### Table of calculated densities of states near the Fermi level: crystals that contain rhodium

Listed below are the densities of states near the Fermi level of 12 crystals that contain rhodium, as calculated with PBE in CP2K. The crystal structures had previously been relaxed with PBEsol. No calculation is required for the mean atomic mass, which is determined by the formula.

```json
[
  {"crystal": "TiNbAl2Rh4", "structure": "Pmm2", "DOS within 0.2 eV of the Fermi level (states/eV per atom)": 0.715, "mean atomic mass (u)": 75.80},
  {"crystal": "Al3Rh", "structure": "P-6m2", "DOS within 0.2 eV of the Fermi level (states/eV per atom)": 0.484, "mean atomic mass (u)": 45.96},
  {"crystal": "CeRh2P2", "structure": "P4/nmm", "DOS within 0.2 eV of the Fermi level (states/eV per atom)": 1.055, "mean atomic mass (u)": 81.58},
  {"crystal": "RhRu5", "structure": "P-6m2", "DOS within 0.2 eV of the Fermi level (states/eV per atom)": 0.871, "mean atomic mass (u)": 101.38},
  {"crystal": "Li2GaRh", "structure": "F-43m", "DOS within 0.2 eV of the Fermi level (states/eV per atom)": 0.330, "mean atomic mass (u)": 46.63},
  {"crystal": "MnRh", "structure": "CsCl type", "DOS within 0.2 eV of the Fermi level (states/eV per atom)": 0.790, "mean atomic mass (u)": 78.92},
  {"crystal": "NaRhGe3", "structure": "I4mm", "DOS within 0.2 eV of the Fermi level (states/eV per atom)": 0.436, "mean atomic mass (u)": 68.76},
  {"crystal": "CoRh", "structure": "R-3m", "DOS within 0.2 eV of the Fermi level (states/eV per atom)": 1.208, "mean atomic mass (u)": 80.92},
  {"crystal": "RhIrO4", "structure": "Cmmm", "DOS within 0.2 eV of the Fermi level (states/eV per atom)": 0.509, "mean atomic mass (u)": 59.85},
  {"crystal": "AlNiCuRh", "structure": "Pmm2", "DOS within 0.2 eV of the Fermi level (states/eV per atom)": 0.845, "mean atomic mass (u)": 63.03},
  {"crystal": "Rh3Si2", "structure": "P-3m1", "DOS within 0.2 eV of the Fermi level (states/eV per atom)": 0.244, "mean atomic mass (u)": 72.98},
  {"crystal": "Al4CuRh", "structure": "I422", "DOS within 0.2 eV of the Fermi level (states/eV per atom)": 0.378, "mean atomic mass (u)": 45.73}
]
```

A broad positive relation between mean atomic mass and density of states near the Fermi level is seen: the crystals with a higher mean atomic mass mostly show a higher density of states near the Fermi level. One deviation is seen for Rh3Si2 compared with Al3Rh: the mean atomic mass is higher for Rh3Si2 (72.98 u) than for Al3Rh (45.96 u), whereas the density of states near the Fermi level of Rh3Si2 (0.244 states/eV per atom) is lower than that of Al3Rh (0.484 states/eV per atom). In the comparison of TiNbAl2Rh4 with AlNiCuRh, a similar deviation is observed. The higher mean atomic mass is found for TiNbAl2Rh4, with 75.80 u against 63.03 u, while the density of states near the Fermi level of TiNbAl2Rh4, 0.715 states/eV per atom, is lower than the 0.845 states/eV per atom calculated for AlNiCuRh. The density of states near the Fermi level is highest for CoRh (1.208 states/eV per atom) and lowest for Rh3Si2 (0.244 states/eV per atom).